Densities of states near the Fermi level of crystals of space group I4/mmm that contain nitrogen

Below are densities of states near the Fermi level for 7 crystals of space group I4/mmm that contain nitrogen. The values come from WC calculations run in GPAW 26.7.0. Before these calculations, all structures had been relaxed with PBEsol. Mean atomic mass is a property of the formula, not a result of these runs.

| crystal | DOS within 0.2 eV of the Fermi level (states/eV per atom) | mean atomic mass (u) |
|---|---|---|
| Zr2HfCN2 | 0.26 | 66.83 |
| HfTi2N3 | 0.36 | 52.71 |
| HfNb2N3 | 0.37 | 67.72 |
| TiTa2N3 | 0.43 | 75.30 |
| HfCr2N3 | 0.44 | 54.08 |
| TiNb2N3 | 0.47 | 45.95 |
| TiW2N3 | 0.53 | 76.26 |

The density of states near the Fermi level ranges from 0.26 states/eV per atom for Zr2HfCN2 to 0.53 states/eV per atom for TiW2N3. Sorting by density of states near the Fermi level does not bring out any clear order in mean atomic mass. Mean density of states near the Fermi level: 0.36 states/eV per atom for the 4 crystals that contain hafnium, 0.48 states/eV per atom for the others.